This table covers 13 point defects in crystals that contain gallium. The columns give defect formation energy, outward shift of the neighbours and maximum shift of a host atom, calculated with PET-OMat-S using UPET 0.3.1.

\begin{tabular}{lrrrrr}
\hline
crystal & crystal structure & defect & defect formation energy (eV) & mean outward shift of neighbours (Å) & max. shift of a host atom (Å) \\
\hline
Al7Ga & Cmmm & Ga-on-Al antisite (next to 12 Al), cell of 32 atoms & 0.1 & 0.014 & 0.02 \\
Al2GaN3 & P3m1 & N vacancy (site 3 of 6), cell of 47 atoms & 3.0 & -0.014 & 0.11 \\
AlGa2InAs4 & Pm & Ga-on-Al antisite, cell of 32 atoms & 0.3 & 0.011 & 0.02 \\
Al2Ga5As6P & R3m & As vacancy (site 1 of 6), cell of 41 atoms & 2.9 & -0.174 & 0.53 \\
Ga2SbP & P3m1 & Ga vacancy (next to 3 P and 1 Sb), cell of 35 atoms & 2.3 & -0.139 & 0.40 \\
GaIn3O6 & R3 & In vacancy (site 3 of 3), cell of 39 atoms & 8.1 & 0.201 & 0.37 \\
GaIn2Sb3 & P3m1 & Ga vacancy, cell of 23 atoms & 1.9 & -0.217 & 0.58 \\
Ga3AsP2 & P-4m2 & P-on-As antisite, cell of 24 atoms & -0.2 & -0.066 & 0.07 \\
Al5GaN6 & R3 & Al vacancy (site 3 of 3), cell of 47 atoms & 9.4 & 0.181 & 0.22 \\
AlGa3AsN3 & P3m1 & Ga vacancy (next to 4 N), cell of 31 atoms & 2.1 & 0.146 & 0.57 \\
Al2GaSb3 & P3m1 & Sb-on-Ga antisite, cell of 24 atoms & 1.5 & 0.237 & 0.25 \\
GaAlAs2 & Pmc2\_1 & Al-on-Ga antisite, cell of 32 atoms & -0.3 & -0.007 & 0.01 \\
GaIn2SbAs2 & P3m1 & Ga-on-In antisite (site 1 of 4), cell of 48 atoms & 0.0 & -0.123 & 0.14 \\
\hline
\end{tabular}

The Sb-on-Ga antisite in Al2GaSb3 has the largest outward shift of the neighbours in the table, at 0.237 Å. The Ga vacancy in GaIn2Sb3 has the smallest, at -0.217 Å. The outward shift of the neighbours and the maximum shift of a host atom show no clear relation in this table. Averaged over the 3 crystals that contain phosphorus, the outward shift of the neighbours is -0.126 Å. The remaining crystals give 0.043 Å. Each defect is neutral. Its energy is given for atoms exchanged with the pure elements.